Data set: mean nearest-neighbour distances of crystals of space group P4/mmm that contain nitrogen

We calculate the mean nearest-neighbour distances of 10 crystals of space group P4/mmm that contain nitrogen with PBEsol, running VASP 6.6.1, and collect the results in this table. Unlike the other columns, the mean atomic mass follows from the formula rather than from the calculations.

| crystal | mean nearest-neighbour distance (Å) | mean atomic mass (u) |
|---|---|---|
| Na4MnSN2 | 2.278 | 26 |
| ZrCrCN | 2.182 | 42 |
| ZrHfTi2N4 | 2.180 | 53 |
| Nb2MoN3 | 2.149 | 54 |
| Zr2In2CN3 | 2.294 | 58 |
| Cu2AgN | 1.940 | 62 |
| In2AsN | 2.617 | 80 |
| Hf5TiN6 | 2.194 | 85 |
| Ta2SiN | 2.374 | 101 |
| LiAu2N | 2.037 | 104 |

The table's largest mean nearest-neighbour distance belongs to In2AsN (2.617 Å), its smallest to Cu2AgN (1.940 Å). Across these crystals, the mean atomic mass and the mean nearest-neighbour distance do not relate in any obvious pattern.